Below are 6 crystals with the antifluorite structure with their density of states near the Fermi level, Fermi velocity, density and lattice parameter a, as calculated using GPAW with rSCAN.

| crystal | DOS within 0.2 eV of the Fermi level (states/eV per atom) | mean Fermi velocity (×10⁵ m/s) | density (g/cm³) | a (Å) |
|---|---|---|---|---|
| Al2Pt | 0.4 | 10.48 | 8.0 | 5.909 |
| Al2Pd | 0.4 | 11.06 | 5.2 | 5.903 |
| Cu2Ge | 0.4 | 10.81 | 7.4 | 5.628 |
| In2Au | 0.3 | 11.96 | 10.0 | 6.579 |
| Ga2Au | 0.3 | 11.66 | 9.8 | 6.107 |
| Al2Au | 0.3 | 11.34 | 7.6 | 6.017 |

Density and lattice parameter a tend to rise together here, with some exceptions. Compare Al2Pt with Al2Au. The density of Al2Pt is higher (8.0 g/cm³ against 7.6 g/cm³), yet its lattice parameter a (5.909 Å) is smaller than that of Al2Au (6.017 Å). Splitting the table, the 3 crystals that contain gold average 6.234 Å in lattice parameter a, while the remaining ones average 5.813 Å. Each step in Al2Au 6.017 Å, Ga2Au 6.107 Å, In2Au 6.579 Å swaps one element for a heavier member of the same group, and each step raises the lattice parameter a. The largest lattice parameter a in the table belongs to In2Au (6.579 Å), the smallest to Cu2Ge (5.628 Å).